### Table of minimum optical phonon frequency, formation energy and maximum zone-centre phonon frequency without LO shift, crystals of three elements

The table below lists minimum optical phonon frequency, formation energy and maximum zone-centre phonon frequency without LO shift for 9 crystals of three elements, calculated with PBEsol in VASP 6.6.1.

```
crystal	min. optical phonon at Γ (cm⁻¹)	formation energy (eV/atom)	max. phonon at Γ, no LO shift (cm⁻¹)
HfVMn2 (Heusler)	226	-0.1689	250.10
TaAlPt (half-Heusler)	183	-0.6581	291.23
CuAgPd2 (Heusler)	144	0.0001	206.02
Ni2RuPb (Heusler)	130	0.4042	177.89
FePdSi4 (R-3m)	111	-0.3944	400.12
SnPbC2 (P3m1)	53	1.1128	624.43
Mg4TeSe3 (P3m1)	33	-1.1053	316.19
KInO2 (R-3m)	-117	-1.3764	506.87
BaPbH6 (R-3m)	-194	0.1350	1373.25
```

Minimum optical phonon frequency and formation energy show no clear relation in this table. The formation energy of SnPbC2 is the highest in the set (1.1128 eV/atom), and that of KInO2 is the lowest (−1.3764 eV/atom). Splitting the table, the 3 crystals that contain lead average 0.5507 eV/atom in formation energy, against −0.6172 eV/atom for all others.

Read the minus signs in the phonon frequencies as imaginary frequencies. Where they appear, the structure is not stable in the form used for the calculation.